# Computed minimum optical phonon frequency and longitudinal speed of sound for a set of crystals that contain zirconium

We calculated the minimum optical phonon frequency and longitudinal speed of sound of 17 crystals that contain zirconium with MACE-MPA-0 in MACE 0.3.16. The results are collected in the table below. Unlike the other columns, the mean atomic mass is fixed by the formula and needs no calculation.

```
crystal,structure,min. optical phonon at Γ (cm⁻¹),longitudinal speed of sound (km/s),mean atomic mass (u)
ZrSn2,Cmcm,74,4.65,109.5
Zr2W3N5,R-3m,52,4.95,80.4
ZrTi2MoGe4,C2/m,74,5.11,71.7
Zr3Ta3Mo2Si4,Amm2,72,5.79,93.4
ZrPdSi,P-62m,102,5.83,75.2
ZrHf3N4,Cmmm,82,6.08,85.3
Zr3MoN2,Imm2,97,6.09,66.3
BaZr2SnO6,Cmcm,-68,6.27,53.4
ZrHfN2,P-6m2,149,6.59,74.4
ZrHfVN3,P-3m1,73,6.62,60.4
ZrNbCo4Si4,C2/m,107,7.36,53.2
Zr2TaNbN4,P-6m2,98,7.37,64.0
ZrTaNb2N4,Cm,98,7.42,64.3
ZrHfNb2N4,Pmm2,142,7.49,63.9
ZrTi3Si4,Cmc2_1,120,7.49,43.4
Zr3NbO8,Pmmm,-200,7.67,41.2
Zr2NbAl9,C2/m,135,7.67,43.2
```

Split the table in two groups. The 6 crystals that contain niobium have a mean longitudinal speed of sound of 7.50 km/s, and all others have a mean of 5.95 km/s. As a rule of thumb for this table, the higher the longitudinal speed of sound, the lower the mean atomic mass. Not every pair of crystals follows it. Compare ZrTaNb2N4 and BaZr2SnO6. ZrTaNb2N4 has the higher longitudinal speed of sound, 7.42 km/s against 6.27 km/s. Its mean atomic mass, however, is higher: 64.3 u against 53.4 u.

When a phonon frequency in the table is negative, read it as imaginary. A structure with imaginary frequencies is not stable in the form in which it was computed.